For 10 crystals that contain germanium I computed the volume per atom and degree of spin polarisation near the Fermi level with PBEsol in GPAW. The table gives the results.

| crystal | structure | volume per atom (Å³) | degree of spin polarisation (%) |
|---|---|---|---|
| VGe2Pb | P4/mmm | 23.00 | 0.92 |
| CrNiGe | P6_3/mmc | 12.06 | 1.51 |
| CoRu3Si2Ge2 | Pm | 13.50 | 5.53 |
| MnNiAuGe | F-43m | 14.23 | 10.32 |
| CoGe | R-3m | 12.33 | 18.77 |
| VGeSn | Fdd2 | 16.82 | 31.65 |
| YFe2Ge2 | I4/mmm | 15.58 | 55.43 |
| MnFe2CoGe2 | P3m1 | 11.40 | 73.32 |
| V3Ge4Sn | P-43m | 23.61 | 84.12 |
| Ba2VGeS6 | P-3m1 | 21.86 | 97.63 |

Of all entries, Ba2VGeS6 shows the highest degree of spin polarisation near the Fermi level, at 97.63 %, while the lowest degree of spin polarisation near the Fermi level belongs to VGe2Pb, at 0.92 %. Knowing the degree of spin polarisation near the Fermi level of a crystal here says little about its volume per atom.